**Calculated distance to the site's neighbours and change in volume per atom for germanium-doped crystals that contain oxygen**

Calculations with MACE-MPA-0 in MACE 0.3.16 gave the distance to the site's neighbours and change in volume per atom of the 10 germanium-doped crystals that contain oxygen listed here.

```
crystal	crystal structure	defect	mean distance to neighbours (Å)	change in volume (%)
TiO2	P4_2/mnm	Ge-doped, cell of 48 atoms	1.9621	3.94
Mg2Al3GaO8	Cm	Ge-doped, cell of 28 atoms	2.1882	2.57
SiO2	C2/c	Ge-doped, cell of 24 atoms	1.7471	2.31
Al2Ga2SiO8	Cm	Ge-doped, cell of 26 atoms	1.9666	1.61
Zn2SiSnO6	P2_1/c	Ge-doped, cell of 40 atoms	1.9104	1.50
ZnO	zinc blende	Ge-doped, cell of 32 atoms	1.8275	1.21
In2CuO4	spinel	Ge-doped, cell of 28 atoms	1.9749	-1.40
TaInO4	Cmmm	Ge-doped, +2% biaxial strain in the (100) plane, cell of 24 atoms	2.0651	-1.47
KNbO3	Amm2	Ge-doped, cell of 40 atoms	2.0091	-2.57
SrBi2O6	P-31m	Ge-doped, cell of 27 atoms	1.9403	-3.97
```

The calculated distance to the site's neighbours was largest for Ge-doped Mg2Al3GaO8 (2.1882 Å) and smallest for Ge-doped SiO2 (1.7471 Å). The change in volume per atom showed no clear dependence on distance to the site's neighbours across the table. The 3 crystals that contain silicon had a mean distance to the site's neighbours of 1.8747 Å, the others one of 1.9953 Å.